## Computed formation energy, mean nearest-neighbour distance and effective hole mass of crystals of space group P3

Here you find 10 crystals of space group P3. For each of them, the formation energy, mean nearest-neighbour distance and effective hole mass were calculated with r2SCAN in VASP 6.6.1, and the table shows the results.

```
crystal	formation energy (eV/atom)	mean nearest-neighbour distance (Å)	hole mass (mₑ)
Si3GeO8	-2.71	1.6181	1.9
Cd6Te4SeS	-0.61	2.6878	0.3
Si3CO8	-2.45	1.5091	1.7
La6Ag2SiGeS14	-1.83	2.4496	1.2
Zn6Te4SeS	-0.65	2.4844	0.3
HfSi2CO8	-2.52	1.5398	2.5
AlGa4InN6	-0.74	1.9381	0.5
Tl2SnBiAsS6	-0.41	2.5552	1.1
Sc3Al3Ga2B4N12	-1.04	1.7289	1.2
Sc3Al3Ga3In2BN12	-1.05	1.8975	0.8
```

The highest formation energy in the table belongs to Tl2SnBiAsS6 and the lowest formation energy to Si3GeO8. Crystals with a larger mean nearest-neighbour distance tend to have a higher formation energy as well. Si3GeO8 and Si3CO8 go against this tendency. The mean nearest-neighbour distance is 1.6181 Å for Si3GeO8 and 1.5091 Å for Si3CO8, so it is larger for Si3GeO8, but the formation energy of Si3GeO8 is lower: −2.71 eV/atom compared with −2.45 eV/atom. Among the crystals in the table, 3 contain oxygen. Their mean formation energy is −2.56 eV/atom, compared with −0.90 eV/atom for all others. La6Ag2SiGeS14 (mean nearest-neighbour distance 2.4496 Å, formation energy −1.83 eV/atom) and Zn6Te4SeS (mean nearest-neighbour distance 2.4844 Å, formation energy −0.65 eV/atom) show that two crystals with nearly equal mean nearest-neighbour distance can differ clearly in formation energy.